### Computed density of states near the Fermi level and work function for films that contain carbon

Below are 7 films that contain carbon. Their density of states near the Fermi level and work function were calculated with WC. The program was SIESTA 5.4.2. These calculations start from structures relaxed with PBEsol.

```
crystal	crystal structure	film	DOS within 0.2 eV of the Fermi level (states/eV per atom)	work function (eV)
Hf2TiC2O(110)	I4/mmm	9.1 Å	0.318	3.037
NbVC(11-20)	P3m1	4.5 Å	0.871	3.174
TaVC(11-20)	P3m1	7.5 Å	0.759	3.176
Hf2Ta3C5(010)	Immm	6.8 Å	0.201	3.348
WMoC(11-20)	P3m1	7.6 Å	0.705	3.956
TaC(110)	zinc blende	8.5 Å	0.344	4.029
WSiC2(11-20)	R3m	9.3 Å	0.394	4.577
```

Compare the work function with the density of states near the Fermi level. No clear pattern appears. The density of states near the Fermi level ranges from 0.201 states/eV per atom for Hf2Ta3C5(010) to 0.871 states/eV per atom for NbVC(11-20).